**Crystals that contain iron: Young's modulus, bulk modulus and mean nearest-neighbour distance**

For 6 crystals that contain iron, I calculated Young's modulus, bulk modulus and mean nearest-neighbour distance with SevenNet-l3i5 in SevenNet 0.13.0, and the table collects them. Mean atomic mass in the table comes from the formula, not from the calculations.

```
crystal             Young's modulus (GPa)  mean atomic mass (u)  bulk modulus (GPa)  mean nearest-neighbour distance (Å)
CrFeNi4S8 (F-43m)                      58                    43                 114                               2.1992
Fe2Ni5 (C2/m)                         178                    58                 155                               2.4703
Mn3FeRu2As3 (Amm2)                    132                    72                 175                               2.4368
Fe2CoPt (P4/mmm)                      196                    91                 234                               2.6012
Fe6CoPt (P4/mmm)                      161                    74                 242                               2.4875
FeWMoB2 (Cmmm)                        293                    71                 332                               2.1336
```

There is a tendency for bulk modulus and Young's modulus to rise together: where the bulk modulus is higher, the Young's modulus is usually higher too. Compare Mn3FeRu2As3 with Fe2Ni5: Mn3FeRu2As3 has the higher bulk modulus, 175 GPa against 155 GPa, while its Young's modulus of 132 GPa is lower than the 178 GPa of Fe2Ni5. For CrFeNi4S8 the bulk modulus is 114 GPa, the lowest in the set, whereas FeWMoB2 reaches 332 GPa, the highest.